Density and volume per atom of crystals of two elements

The density and volume per atom of 14 crystals of two elements were calculated with PBEsol. The program was GPAW 26.7.0. The results are in the table. The mean atomic mass needs no calculation of the crystal. The formula is enough.

| crystal | density (g/cm³) | volume per atom (Å³) | mean atomic mass (u) |
|---|---|---|---|
| Ba2P (R-3m) | 3.511 | 48.186 | 102 |
| SiGe5 (Imm2) | 4.825 | 22.443 | 65 |
| Ge2Sn (P3m1) | 5.476 | 26.681 | 88 |
| Al2Te3 (R-3c) | 5.487 | 26.437 | 87 |
| CdSe (P3_121) | 6.524 | 24.356 | 96 |
| Ag2Te (Cmce) | 8.419 | 22.573 | 114 |
| CoCu2 (CdI2 type) | 9.301 | 11.070 | 62 |
| FeMo2 (P-3m1) | 9.842 | 13.933 | 83 |
| NiAg2 (Immm) | 10.474 | 14.503 | 91 |
| LiAu (I4_1/amd) | 10.604 | 15.966 | 102 |
| Hf3Ga2 (P4/mbm) | 11.890 | 18.852 | 135 |
| YOs2 (P6_3/mmc) | 14.877 | 17.463 | 156 |
| IrRu3 (P3m1) | 15.259 | 13.479 | 124 |
| W3Mo (P-1) | 17.229 | 15.601 | 162 |

- As a rule, the density is lower in the crystals whose volume per atom is larger. The rule is not strict.
- Not every pair follows the trend. Take YOs2 and CoCu2, with a volume per atom of 17.463 Å³ and 11.070 Å³. The density values are 14.877 g/cm³ and 9.301 g/cm³. So the density of YOs2 is higher, against the trend.
- YOs2 takes up more volume per atom than CoCu2, yet it is denser. The reason is the mean atomic mass, which is 156 u for YOs2 and 62 u for CoCu2. Since density is this mass divided by the volume per atom, the heavier atoms decide the result.
- The density ranges from 3.511 g/cm³ for Ba2P to 17.229 g/cm³ for W3Mo.